# Mean nearest-neighbour distance and surface energy across films that contain tin

This covers 8 films that contain tin. The mean nearest-neighbour distance and surface energy in the table were all obtained from PET-OMat-S calculations in UPET.

```
crystal          crystal structure    film  mean nearest-neighbour distance (Å)  surface energy (J/m²)
RuSn2(101)                  I4/mcm   8.5 Å                                2.721                    0.9
BaSnF6(11-20)                  R-3   3.8 Å                                2.087                    0.2
Si2SnO6(001)                  C2/c   5.1 Å                                1.692                    1.5
SnSe(110)                rock salt  10.5 Å                                2.911                    0.4
GeSn2C(11-20)                  R3m   7.8 Å                                2.307                    0.5
CuPtSn2(010)                  Pnnm  14.1 Å                                2.645                    0.8
CoAg2Sn2(11-20)              P-6m2   8.8 Å                                2.669                    0.8
FeSn2(101)                  I4/mcm   8.1 Å                                2.612                    0.7
```

Comparing the surface energy with the mean nearest-neighbour distance across the table, there is no clear pattern. The mean nearest-neighbour distance ranges from 1.692 Å for Si2SnO6(001) up to 2.911 Å for SnSe(110).